For 11 crystals of four elements, I calculated the maximum zone-centre phonon frequency without LO shift, minimum optical phonon frequency and density with PET-OMat-S in UPET, and the results are in the table below. Only the mean atomic mass is not a result of the calculations, since it follows from the formula.

| crystal | max. phonon at Γ, no LO shift (cm⁻¹) | min. optical phonon at Γ (cm⁻¹) | mean atomic mass (u) | density (g/cm³) |
|---|---|---|---|---|
| MgV2GeO8 (Amm2) | 878 | -165.02 | 27.2 | 3.8 |
| Ga3In2Sb3As2 (Cm) | 226 | 37.83 | 95.4 | 5.3 |
| CoCuAuSn (P3m1) | 242 | 98.10 | 109.5 | 10.4 |
| BaSrZnAs2 (P3m1) | 179 | 57.78 | 88.0 | 4.8 |
| TaNb2CN2 (C2) | 621 | 219.28 | 67.8 | 10.0 |
| CdNi4HgO8 (I-4m2) | 614 | 85.24 | 48.3 | 6.9 |
| Na2ScBiSb (P4/nmm) | 191 | -116.84 | 84.3 | 4.5 |
| Zn2Hg2TeSe3 (Fmm2) | 189 | 26.00 | 112.1 | 6.5 |
| ZnCdSeS (R3m) | 261 | 48.23 | 72.2 | 4.8 |
| Zn2Pb2As3P (C2) | 304 | 48.37 | 100.1 | 6.2 |
| HfTaNbC3 (I4mm) | 624 | 135.93 | 81.4 | 11.6 |

The highest density belongs to HfTaNbC3 (11.6 g/cm³), while MgV2GeO8 has the lowest (3.8 g/cm³). There is a tendency for a higher minimum optical phonon frequency to come with a higher density. Against this, BaSrZnAs2 has a higher minimum optical phonon frequency than Zn2Hg2TeSe3 (57.78 cm⁻¹ against 26.00 cm⁻¹), while its density is lower: 4.8 g/cm³ against 6.5 g/cm³.

If a phonon frequency in the table is negative, read it as imaginary. That means the structure isn't stable in the form shown.